The table below lists the bulk modulus, elastic constant C44 and elastic constant C11 of 11 crystals that contain mercury, all calculated with PBEsol in VASP.

| crystal | structure | bulk modulus (GPa) | C44 (GPa) | C11 (GPa) |
|---|---|---|---|---|
| MgHgO2 | P3m1 | 100.20 | 11 | 117.73 |
| Mg3HgTe2S2 | P3m1 | 43.80 | 12 | 66.43 |
| MgHgSe2 | P3m1 | 48.87 | 12 | 70.13 |
| ZnHg2Se3 | P3m1 | 54.34 | 16 | 78.46 |
| ZnHgSe2 | P3m1 | 55.67 | 17 | 77.35 |
| Hg2GeSnAs4 | I-4 | 58.07 | 35 | 81.24 |
| Cd3Hg3SeS5 | P3m1 | 58.78 | 13 | 81.61 |
| MgHg2SeS2 | I-4m2 | 55.86 | 23 | 85.15 |
| GaHgO2 | P6_3/mmc | 129.35 | 14 | 223.61 |
| Cu2HgSiTe4 | I-42m | 56.25 | 31 | 75.94 |
| Li3Hg | Fm-3m | 28.35 | 24 | 31.73 |

The bulk modulus and the elastic constant C11 move together for most of these crystals, a higher bulk modulus generally coming with a higher elastic constant C11. The comparison of Hg2GeSnAs4 with MgHg2SeS2 goes against the trend. With 58.07 GPa to 55.86 GPa, Hg2GeSnAs4 has the higher bulk modulus, but with 81.24 GPa to 85.15 GPa, its elastic constant C11 is the lower of the two. The bulk modulus spans the range from 28.35 GPa for Li3Hg to 129.35 GPa for GaHgO2.